Calculated volume per atom and density of states near the Fermi level for crystals that contain tantalum

The following volume per atom and density of states near the Fermi level values were obtained from unnamed-code calculations with r2SCAN+rVV10. The set comprised 14 crystals that contain tantalum.

| crystal | volume per atom (Å³) | DOS within 0.2 eV of the Fermi level (states/eV per atom) |
|---|---|---|
| TaCrC2 (P4/mmm) | 10.295 | 0.217 |
| TaAlC2 (P4/mmm) | 10.420 | 0.190 |
| TiTaC2 (P4/mmm) | 10.601 | 0.279 |
| TaC (NiAs type) | 11.640 | 0.354 |
| TaO (Pm-3m) | 12.340 | 0.261 |
| SrTaO3 (cubic perovskite) | 13.003 | 0.226 |
| Ta2BP (R-3m) | 14.026 | 0.354 |
| TaNbP2 (P-6m2) | 15.799 | 0.152 |
| ZrTaNbRu3 (P4mm) | 16.158 | 0.839 |
| Hf2TaSi2 (P4/mbm) | 16.968 | 0.334 |
| TaReS4 (P-6m2) | 18.638 | 0.637 |
| TaMoS4 (P-6m2) | 18.835 | 0.373 |
| TaS2 (P6_3/mmc) | 19.392 | 0.725 |
| Ti2TaSe6 (C2/m) | 22.123 | 0.409 |

In most cases, the crystals with the higher density of states near the Fermi level also showed the larger volume per atom. TiTaC2 and TaNbP2 went against this trend. TiTaC2 had the higher density of states near the Fermi level of the two (0.279 states/eV per atom against 0.152 states/eV per atom), yet its volume per atom was smaller: 10.601 Å³ against 15.799 Å³.